**Crystals that contain tin compared by Young's modulus and band gap**

This entry collects calculated values of the Young's modulus and band gap for 10 crystals that contain tin. All calculations were carried out in the unnamed plane-wave code at the r2SCAN level.

```
crystal             Young's modulus (GPa)  band gap (eV)
Ti4Fe8Sn3C (Pm-3m)                    269           0.27
Si4GeSn (P3m1)                        134           0.34
SnPb3Se4 (Cmmm)                        76           0.15
MnNiSn (P6_3/mmc)                      98           0.00
Hf3Sn3N8 (P-6)                         69           1.58
MnNi2Sn (Heusler)                     128           0.00
SiGe6Sn5 (P31m)                        95           0.00
SiSn5C6 (P31m)                        258           1.73
SiSn (NiAs type)                       70           0.00
RuSn2 (I4/mcm)                        176           0.00
```

A similar Young's modulus does not imply a similar band gap: Hf3Sn3N8 and SiSn, at 69 GPa and 70 GPa, have band gap values of 1.58 eV and 0.00 eV. The band gap does not appear to follow the Young's modulus in any systematic way for the crystals listed here.